Calculated band gap and formation energy of crystals of space group I-4

For this exercise I calculated the band gap and formation energy of 13 crystals of space group I-4 with PBEsol, running Quantum ESPRESSO, and collected the results in the table below. Only the mean atomic mass is not a calculated result here. The formula determines it.

| crystal | band gap (eV) | formation energy (eV/atom) | mean atomic mass (u) |
|---|---|---|---|
| TiSi5N8 | 2.7 | -1.17 | 21.45 |
| ZrSi5N8 | 3.3 | -1.11 | 24.55 |
| HfSi5N8 | 3.4 | -1.15 | 30.78 |
| CaAl2S4 | 3.8 | -1.39 | 31.75 |
| HfSi4GeN8 | 2.5 | -1.02 | 33.97 |
| Al2GaInN4 | 2.1 | -0.88 | 36.82 |
| ScZnCdCuS4 | 1.7 | -0.94 | 51.82 |
| ZrSnS4 | 1.4 | -0.74 | 56.36 |
| VZn2BAs4 | 0.0 | 0.10 | 61.52 |
| MgAg2SiSe4 | 1.0 | -0.48 | 73.00 |
| TiSnSe4 | 0.4 | -0.53 | 80.41 |
| ZrSnSe4 | 0.8 | -0.57 | 87.64 |
| ZnCu2PbSe4 | 0.0 | -0.29 | 89.44 |

Of all entries, VZn2BAs4 has the highest formation energy, at 0.10 eV/atom, and CaAl2S4 the lowest, at -1.39 eV/atom. Crystals with a higher formation energy mostly have a smaller band gap. Compare ZrSi5N8 with TiSi5N8: with formation energy values of -1.11 eV/atom and -1.17 eV/atom, the formation energy of ZrSi5N8 is higher. Its band gap, however, is larger, at 3.3 eV against 2.7 eV. A mean formation energy of -0.38 eV/atom holds for the 3 crystals that contain zinc, and one of -0.90 eV/atom for all others. Moving one element down its group gives TiSi5N8 -1.17 eV/atom, ZrSi5N8 -1.11 eV/atom, HfSi5N8 -1.15 eV/atom. The formation energy follows no steady trend here. Band gaps calculated with PBEsol are usually smaller than measured ones.